The table below gives the maximum atomic spin moment and gap between filled and empty levels of 6 point defects in crystals that contain oxygen, calculated with PBEsol in GPAW 26.7.0.

| crystal | crystal structure | defect | max. spin moment of an atom (μB) | gap between filled and empty levels (eV) |
|---|---|---|---|---|
| ScAlO3 | R3c | 12.5% Pb | 0.24 | 0.2 |
| SiO2 | P6_322 | 8.33% Sb | 0.21 | 0.5 |
| AlBO3 | R-3c | Zn-doped, cell of 40 atoms | 0.12 | 0.0 |
| Ba4Ta2O9 | P6_3/m | Ba vacancy (site 2 of 3), cell of 29 atoms | 0.19 | 0.0 |
| Zr2HfTiO8 | P-42m | La-doped, cell of 24 atoms | 0.08 | 0.0 |
| VBO4 | I-4 | F-doped, cell of 24 atoms | 0.81 | 0.1 |

In most cases, going to a crystal with a larger gap between filled and empty levels also brings a larger maximum atomic spin moment. SiO2 with 8.33% Sb and F-doped VBO4 run against this: SiO2 with 8.33% Sb has the larger gap between filled and empty levels (0.5 eV against 0.1 eV), yet its maximum atomic spin moment is smaller (0.21 μB against 0.81 μB).